# Formation energy, volume per atom and density of crystals of space group Im-3m

The table below gives formation energy, volume per atom and density for 15 crystals of space group Im-3m. All values were obtained from MACE-MPA-0 calculations carried out in MACE 0.3.16.

\begin{tabular}{lrrr}
\hline
crystal & formation energy (eV/atom) & volume per atom (Å³) & density (g/cm³) \\
\hline
Ca12Si3SnO4 & -1.5718 & 22.054 & 2.82 \\
Li4Mg3Hg & -0.1455 & 19.265 & 3.25 \\
TiNb3Al12 & -0.3034 & 15.785 & 4.28 \\
Cs4GePb3Br12 & -1.4046 & 41.553 & 4.37 \\
Al12AgAu3 & -0.0880 & 16.344 & 6.49 \\
AgSe3 & 0.0314 & 21.848 & 6.55 \\
V7Cu & 0.0443 & 13.072 & 6.67 \\
Li4MgHg3 & -0.3048 & 18.340 & 7.40 \\
Ba4Hf3NbO12 & -3.3716 & 14.761 & 7.70 \\
Fe7Ni & 0.0153 & 11.820 & 7.90 \\
LaLu3Al4O12 & -3.3314 & 10.115 & 7.91 \\
Fe5Ni3 & 0.0381 & 11.725 & 8.06 \\
V7Pt & -0.1978 & 13.574 & 8.44 \\
TiW7 & -0.0768 & 16.014 & 17.30 \\
Mn3FeIr12 & -0.1501 & 14.110 & 18.59 \\
\hline
\end{tabular}

Within this table, the formation energy and the volume per atom show no clear relation. The 3 crystals that contain oxygen have a mean formation energy of -2.7583 eV/atom, the others one of -0.2118 eV/atom. Of all entries, V7Cu shows the highest formation energy and Ba4Hf3NbO12 the lowest, at 0.0443 eV/atom and -3.3716 eV/atom respectively.